### Calculated substitution energy, change in volume per atom and distance to the site's neighbours of point defects in crystals that contain germanium

For 11 point defects in crystals that contain germanium, the substitution energy, change in volume per atom and distance to the site's neighbours were calculated with PET-OMAD-S in UPET. The results are given in the following table.

| crystal | crystal structure | defect | substitution energy (eV) | change in volume (%) | mean distance to neighbours (Å) |
|---|---|---|---|---|---|
| Ge11Sn | P3m1 | B-doped, cell of 48 atoms | 0.93 | −2.298 | 2.16 |
| CsGeBr3 | R3m | In-doped, cell of 35 atoms | −0.26 | −0.587 | 2.78 |
| Si4Ge2SnC3 | R3m | Ga-doped, cell of 30 atoms | 0.25 | −0.083 | 1.98 |
| Pt4Si3Ge | Pm | Ga-doped, cell of 32 atoms | −0.11 | 0.231 | 2.67 |
| Si7Ge | Pmm2 | Sb-doped, cell of 32 atoms | 0.84 | 1.428 | 2.57 |
| SiGe2 | I-4m2 | Sn-doped, cell of 30 atoms | 0.29 | 1.518 | 2.58 |
| Si5Ge | P-3m1 | Bi-doped, cell of 36 atoms | 1.57 | 1.957 | 2.64 |
| SiGe | P3m1 | Sb-doped, cell of 24 atoms | 0.84 | 2.245 | 2.59 |
| SiGe2Sn | Pm | In-doped, cell of 24 atoms | 0.37 | 2.372 | 2.58 |
| Li2AlGa2Ge | Cm | Pb-doped, cell of 24 atoms | 0.63 | 3.945 | 2.86 |
| Si2GeC | P3m1 | S-doped, cell of 36 atoms | −0.59 | 3.978 | 2.46 |

At 2.86 Å, the distance to the site's neighbours of Pb-doped Li2AlGa2Ge is the largest in this set. That of Ga-doped Si4Ge2SnC3, at 1.98 Å, is the smallest. No clear relation between distance to the site's neighbours and change in volume per atom is apparent in this table.

All defects considered are neutral. Their energies are given for atoms exchanged with the pure elements.